The table gives surface energy and mean nearest-neighbour distance for 12 films that contain copper, calculated with MACE-MPA-0 in MACE.

| crystal | crystal structure | film | surface energy (J/m²) | mean nearest-neighbour distance (Å) |
|---|---|---|---|---|
| MgCu4P2(001) | P4_2/mnm | 7.4 Å | 0.8 | 2.337 |
| CuTe2Br(010) | P2_1/c | 9.6 Å | 0.2 | 2.495 |
| CuAg2Sn(100) | Pmn2_1 | 9.2 Å | 0.6 | 2.815 |
| NiCu2Ag(110) | P4mm | 5.7 Å | 1.2 | 2.493 |
| Al5Cu3Ru2(110) | C2/m | 11.9 Å | 1.6 | 2.496 |
| Co2Ni2Cu(10-11) | R-3m | 6.4 Å | 2.4 | 2.397 |
| Cu3Pd(311) | Cu3Au type | 4.4 Å | 1.5 | 2.514 |
| Al2CuAg(11-20) | R3m | 4.3 Å | 1.0 | 2.599 |
| MgAl2Cu(001) | Cmcm | 7.1 Å | 1.2 | 2.521 |
| NiCu6(100) | C2/m | 8.3 Å | 1.5 | 2.497 |
| YCu(110) | CsCl type | 14.7 Å | 1.0 | 2.891 |
| MgCu2O3(100) | Pmmn | 4.0 Å | 0.8 | 1.895 |

Knowing the surface energy of a crystal in this table says little about its mean nearest-neighbour distance. The lowest surface energy is that of CuTe2Br(010), 0.2 J/m². The highest is that of Co2Ni2Cu(10-11), 2.4 J/m².